Using VASP with r2SCAN, the densities of states near the Fermi level were computed for 11 crystals of space group Amm2 that contain germanium. The table below summarises the results. Relaxation of the crystal structures had been carried out beforehand with PBE. The mean atomic mass did not come from the calculations. It was obtained directly from the formula of each crystal.

```
crystal    DOS within 0.2 eV of the Fermi level (states/eV per atom)  mean atomic mass (u)
Mn5NiGeSn                                                      0.727                  65.6
V2SiGe3                                                        0.424                  58.0
NiPt2Ge2                                                       0.414                 118.8
Co2Pt4Ge3                                                      0.336                 124.0
Au4GePbP4                                                      0.321                 119.2
LiGe2C4                                                        0.288                  28.6
Ni2Pt4Ge3                                                      0.278                 124.0
Ta2SiGe3                                                       0.266                 101.3
NiPdGe                                                         0.265                  79.2
ZrGeS3O                                                        0.194                  46.0
W2SiGe3                                                        0.183                 102.3
```

No crystal in the table exceeded Mn5NiGeSn in density of states near the Fermi level (0.727 states/eV per atom), and none fell below W2SiGe3 (0.183 states/eV per atom). Knowing the mean atomic mass of a crystal in this table gave little indication of its density of states near the Fermi level. For the 4 crystals in the table that contain nickel, the density of states near the Fermi level averaged 0.421 states/eV per atom. The remaining crystals averaged 0.287 states/eV per atom.